This table holds calculated values of defect formation energy, maximum shift of a host atom and density of states near the Fermi level for 11 hydrogen interstitials. The calculations used PBEsol and were run in Quantum ESPRESSO 7.5.

| crystal | crystal structure | defect | defect formation energy (eV) | max. shift of a host atom (Å) | DOS within 0.4 eV of the Fermi level (states/eV per atom) |
|---|---|---|---|---|---|
| HfB2 | P6/mmm | H interstitial, cell of 25 atoms | 1.6 | 0.0 | 0.13 |
| ZrN | rock salt | H interstitial, cell of 33 atoms | 1.3 | 0.1 | 0.30 |
| InN | rock salt | H interstitial, cell of 33 atoms | 1.0 | 0.2 | 0.05 |
| MoN | P6_3/mmc | H interstitial, cell of 33 atoms | 1.7 | 0.1 | 0.39 |
| TaMoC2 | P-6m2 | H interstitial, cell of 37 atoms | -0.3 | 0.1 | 0.47 |
| Hf | hcp | H interstitial, cell of 37 atoms | -0.5 | 0.1 | 0.88 |
| ZrTi2N3 | I4/mmm | H interstitial, cell of 31 atoms | 1.7 | 0.1 | 0.38 |
| Ti5Ge3 | P6_3/mcm | H interstitial, cell of 33 atoms | -0.7 | 0.0 | 0.77 |
| TiSi | Pnma | H interstitial, cell of 33 atoms | 0.0 | 0.1 | 0.40 |
| Zr4Pd2O | Fd-3m | H interstitial, cell of 29 atoms | -0.5 | 0.0 | 0.94 |
| ZrTaNb2N4 | P-6m2 | H interstitial, cell of 33 atoms | 0.7 | 0.0 | 0.25 |

The density of states near the Fermi level spans from 0.05 states/eV per atom for the H interstitial in InN to 0.94 states/eV per atom for the H interstitial in Zr4Pd2O. The defect formation energy and the density of states near the Fermi level tend to move in opposite directions. Where the defect formation energy is higher, the density of states near the Fermi level is mostly lower. An exception appears between the H interstitial in MoN (defect formation energy 1.7 eV, density of states near the Fermi level 0.39 states/eV per atom) and the H interstitial in InN (defect formation energy 1.0 eV, density of states near the Fermi level 0.05 states/eV per atom). The defect formation energy is higher for the H interstitial in MoN, but its density of states near the Fermi level is higher. A further exception is the H interstitial in ZrTi2N3: its defect formation energy of 1.7 eV is higher than the 0.7 eV of the H interstitial in ZrTaNb2N4, yet its density of states near the Fermi level (0.38 states/eV per atom) is higher than that of the H interstitial in ZrTaNb2N4 (0.25 states/eV per atom). Among the 5 crystals that contain nitrogen, the density of states near the Fermi level averages 0.27 states/eV per atom. Outside this group the average is 0.60 states/eV per atom. The defects are neutral, and their energies are for atoms exchanged with the pure elements.